The table covers 10 point defects in crystals that contain germanium. Its columns give the distance to the site's neighbours and change in volume per atom. Every value comes from a calculation with PET-MAD-S 1.6 in UPET 0.3.1.

```json
[
  {"crystal": "SiGe", "crystal structure": "Cm", "defect": "As-doped, cell of 36 atoms", "mean distance to neighbours (Å)": 2.4828, "change in volume (%)": 0.15},
  {"crystal": "BaGaGeH", "crystal structure": "Cm", "defect": "11.1% La, +4.5% biaxial strain in the (11-20) plane", "mean distance to neighbours (Å)": 2.4202, "change in volume (%)": -0.59},
  {"crystal": "Si3Ge2", "crystal structure": "C2/m", "defect": "Sb-doped, cell of 30 atoms", "mean distance to neighbours (Å)": 2.6098, "change in volume (%)": 2.13},
  {"crystal": "Si5Ge7", "crystal structure": "Cm", "defect": "20% P", "mean distance to neighbours (Å)": 2.3719, "change in volume (%)": -0.64},
  {"crystal": "Ge3Sn", "crystal structure": "P-4m2", "defect": "4.17% Al", "mean distance to neighbours (Å)": 2.4941, "change in volume (%)": -0.23},
  {"crystal": "Si3GeSn4", "crystal structure": "R3m", "defect": "25% In, +1% biaxial strain in the (0001) plane", "mean distance to neighbours (Å)": 2.8210, "change in volume (%)": 1.47},
  {"crystal": "Si2Ge", "crystal structure": "Cm", "defect": "Sn-doped, cell of 36 atoms", "mean distance to neighbours (Å)": 2.5557, "change in volume (%)": 1.35},
  {"crystal": "Si8GeC7", "crystal structure": "Pm", "defect": "14.3% As", "mean distance to neighbours (Å)": 2.7538, "change in volume (%)": 14.22},
  {"crystal": "Zr2SiGe", "crystal structure": "Pmn2_1", "defect": "25% Ga", "mean distance to neighbours (Å)": 2.7924, "change in volume (%)": 1.09},
  {"crystal": "Si4Ge7Sn", "crystal structure": "P3m1", "defect": "25% P", "mean distance to neighbours (Å)": 2.5121, "change in volume (%)": -0.39}
]
```

Where the distance to the site's neighbours is larger, the change in volume per atom is mostly larger too. Check Si3GeSn4 with 25% In and Si8GeC7 with 14.3% As for yourself. Si3GeSn4 with 25% In has the larger distance to the site's neighbours (2.8210 Å, against 2.7538 Å for Si8GeC7 with 14.3% As), yet its change in volume per atom (1.47 %) is smaller than that of Si8GeC7 with 14.3% As (14.22 %). For Si3GeSn4 with 25% In, the distance to the site's neighbours is 2.8210 Å. No other crystal here reaches that. At the other end stands Si5Ge7 with 20% P, with 2.3719 Å.